### Gap between filled and empty levels and maximum atomic spin moment calculated for point defects in crystals that contain silicon

This memo collects calculated gap between filled and empty levels and maximum atomic spin moment for 6 point defects in crystals that contain silicon. The calculations were run with PBEsol+D3(BJ) in VASP 6.6.1. Structural relaxation was done in advance with PBE, and these calculations start from the relaxed structures.

```
crystal     crystal structure                                      defect  gap between filled and empty levels (eV)  max. spin moment of an atom (μB)
SiO2                 P4_12_12                Si vacancy, cell of 23 atoms                                     0.720                              0.76
Si3GeSn2N8                 Pm                                     6.25% C                                     0.525                              0.38
Si3GeO8                  P2/m                  Bi-doped, cell of 48 atoms                                     0.121                              0.24
Si3N4                    P31c   N vacancy (site 1 of 4), cell of 27 atoms                                     0.322                              0.20
Mg2SiGeN4                  Pc   N vacancy (site 4 of 4), cell of 31 atoms                                     0.231                              0.14
Si5GeN8                  R-3m  Si vacancy (4-fold site), cell of 27 atoms                                     0.000                              0.00
```

At the upper end of the gap between filled and empty levels values is the Si vacancy in SiO2, with 0.720 eV. At the lower end is the Si vacancy in Si5GeN8, with 0.000 eV. In most cases, a larger gap between filled and empty levels goes together with a larger maximum atomic spin moment. Comparing the N vacancy in Si3N4 with Bi-doped Si3GeO8 shows an exception. The gap between filled and empty levels of the N vacancy in Si3N4 is larger (0.322 eV against 0.121 eV), while its maximum atomic spin moment is smaller (0.20 μB against 0.24 μB).